### Table of maximum atomic spin moment and substitution energy for point defects in crystals that contain selenium

In this exercise we work with 13 point defects in crystals that contain selenium, whose maximum atomic spin moment and substitution energy were computed at the r2SCAN+D3(BJ) level in GPAW.

```json
[
  {"crystal": "InSe", "crystal structure": "P6_3/mmc", "defect": "Te-doped, cell of 32 atoms", "max. spin moment of an atom (μB)": 0.235, "substitution energy (eV)": 2.586},
  {"crystal": "GeSnSe3S", "crystal structure": "P3m1", "defect": "P-doped, cell of 24 atoms", "max. spin moment of an atom (μB)": 0.244, "substitution energy (eV)": 1.642},
  {"crystal": "GaSe", "crystal structure": "P-6m2", "defect": "Nb-doped, cell of 32 atoms", "max. spin moment of an atom (μB)": 1.275, "substitution energy (eV)": 1.979},
  {"crystal": "AlSe", "crystal structure": "P-6m2", "defect": "P-doped, cell of 32 atoms", "max. spin moment of an atom (μB)": 0.151, "substitution energy (eV)": 1.744},
  {"crystal": "WMoSeS3", "crystal structure": "P3m1", "defect": "Fe-doped, cell of 24 atoms", "max. spin moment of an atom (μB)": 2.428, "substitution energy (eV)": 3.233},
  {"crystal": "VWSe2S2", "crystal structure": "P3m1", "defect": "P-doped, cell of 24 atoms", "max. spin moment of an atom (μB)": 1.027, "substitution energy (eV)": 1.840},
  {"crystal": "WMoSe4", "crystal structure": "P-6m2", "defect": "Sb-doped, cell of 24 atoms", "max. spin moment of an atom (μB)": 0.222, "substitution energy (eV)": 4.614},
  {"crystal": "BiSeI", "crystal structure": "Pnma", "defect": "S-doped, cell of 24 atoms", "max. spin moment of an atom (μB)": 0.385, "substitution energy (eV)": 1.909},
  {"crystal": "Sn2SeS3", "crystal structure": "P3m1", "defect": "As-doped, cell of 36 atoms", "max. spin moment of an atom (μB)": 0.241, "substitution energy (eV)": 2.191},
  {"crystal": "PtSnSe2S2", "crystal structure": "P2/m", "defect": "Nb-doped, cell of 24 atoms", "max. spin moment of an atom (μB)": 0.620, "substitution energy (eV)": -0.902},
  {"crystal": "W2Se3S", "crystal structure": "P3m1", "defect": "Bi-doped, cell of 24 atoms", "max. spin moment of an atom (μB)": 0.209, "substitution energy (eV)": 5.335},
  {"crystal": "MoSeS", "crystal structure": "P-6m2", "defect": "Sc-doped, cell of 24 atoms", "max. spin moment of an atom (μB)": 0.184, "substitution energy (eV)": -0.168},
  {"crystal": "Al4Se3S", "crystal structure": "P3m1", "defect": "Cd-doped, cell of 32 atoms", "max. spin moment of an atom (μB)": 0.059, "substitution energy (eV)": 1.511}
]
```

Comparing maximum atomic spin moment with substitution energy row by row, no consistent pattern appears. If only the 4 crystals that contain tungsten are taken, the mean maximum atomic spin moment is 0.971 μB. Without them it is 0.377 μB.